### Calculated density of states near the Fermi level, Fermi velocity, formation energy and net spin moment per atom across crystals that contain palladium

Below are calculated density of states near the Fermi level, Fermi velocity, formation energy and net spin moment per atom for 6 crystals that contain palladium. The calculations used PBE and ran in VASP.

| crystal | DOS within 0.2 eV of the Fermi level (states/eV per atom) | mean Fermi velocity (×10⁵ m/s) | formation energy (eV/atom) | net moment per atom (μB) |
|---|---|---|---|---|
| CoNi2Pd (C2/m) | 1.3 | 2.52 | 0.050 | 0.86 |
| CoCuPd (P3m1) | 1.1 | 3.08 | 0.092 | 0.66 |
| NiAu2Pd (P4/mmm) | 1.2 | 2.87 | 0.005 | 0.13 |
| Fe2Pd (Fmmm) | 0.9 | 3.32 | 0.021 | 1.94 |
| MnPd (C2/m) | 0.4 | 5.17 | -0.126 | 2.16 |
| Ni3Pd (P-6m2) | 2.1 | 1.87 | 0.095 | 0.59 |

In most cases, the crystal with the higher Fermi velocity has the lower formation energy. Not every crystal fits. CoCuPd has a higher Fermi velocity than CoNi2Pd, 3.08 ×10⁵ m/s against 2.52 ×10⁵ m/s. Yet its formation energy is higher, 0.092 eV/atom against 0.050 eV/atom. Ni3Pd has the highest formation energy in the table, at 0.095 eV/atom. MnPd has the lowest, at -0.126 eV/atom.